The following table gives maximum gap near the Fermi level, change in volume per atom and distance to the site's neighbours for 17 point defects in crystals that contain gallium. Each value is a calculated one. The method is PBE+D3(BJ), and the program is GPAW.

| crystal | crystal structure | defect | max. gap near the Fermi level (eV) | change in volume (%) | mean distance to neighbours (Å) |
|---|---|---|---|---|---|
| GaCuI4 | C2/m | 25% Si | 1.22 | 0.727 | 2.880 |
| Ga6In2TeSe7 | P3m1 | 5.56% Sn | 0.36 | 0.542 | 2.793 |
| GaIn3Se4 | Pm | 16.7% Sn | 0.20 | 0.832 | 2.731 |
| GaSBr | Pmmn | I-doped, cell of 24 atoms | 1.40 | 2.446 | 2.726 |
| Ga4TeSe2S | R3m | Bi-doped, cell of 32 atoms | 0.22 | 2.277 | 2.670 |
| Ga2SeS | R3m | Sb-doped, cell of 28 atoms | 0.54 | 1.501 | 2.609 |
| GaInSe2 | P-6m2 | Mg-doped, cell of 32 atoms | 0.30 | 0.292 | 2.566 |
| GaP | zinc blende | Se-doped, cell of 32 atoms | 1.43 | 1.558 | 2.541 |
| Ga3Te2Se | Cm | 12.5% As | 0.56 | -2.868 | 2.467 |
| Ga3InSe2S2 | P3m1 | As-doped, cell of 32 atoms | 0.25 | -0.460 | 2.415 |
| Ga3InSe4 | P3m1 | S-doped, cell of 32 atoms | 0.59 | -0.696 | 2.400 |
| Ga4Se3S | P3m1 | 6.25% Zn, +2% biaxial strain in the (0001) plane | 0.41 | -1.647 | 2.399 |
| GaSe | P-6m2 | Si-doped, cell of 32 atoms | 0.51 | -0.232 | 2.394 |
| Ga8Se5S3 | P3m1 | Si-doped, cell of 48 atoms | 0.83 | -0.700 | 2.386 |
| Ga4TeSeS2 | P3m1 | Al-doped, cell of 32 atoms | 0.35 | -0.108 | 2.379 |
| Ga3InS4 | P3m1 | Zn-doped, cell of 32 atoms | 1.01 | -0.745 | 2.367 |
| GaAlP2 | R3m | C-doped, +4.5% biaxial strain in the (0001) plane, cell of 28 atoms | 0.58 | -2.105 | 2.075 |

In most cases, a larger distance to the site's neighbours comes with a larger change in volume per atom. Ga3Te2Se with 12.5% As and Al-doped Ga4TeSeS2 break the pattern. The distance to the site's neighbours is 2.467 Å for Ga3Te2Se with 12.5% As and 2.379 Å for Al-doped Ga4TeSeS2. The change in volume per atom is -2.868 % for Ga3Te2Se with 12.5% As and -0.108 % for Al-doped Ga4TeSeS2, so that of Ga3Te2Se with 12.5% As is smaller.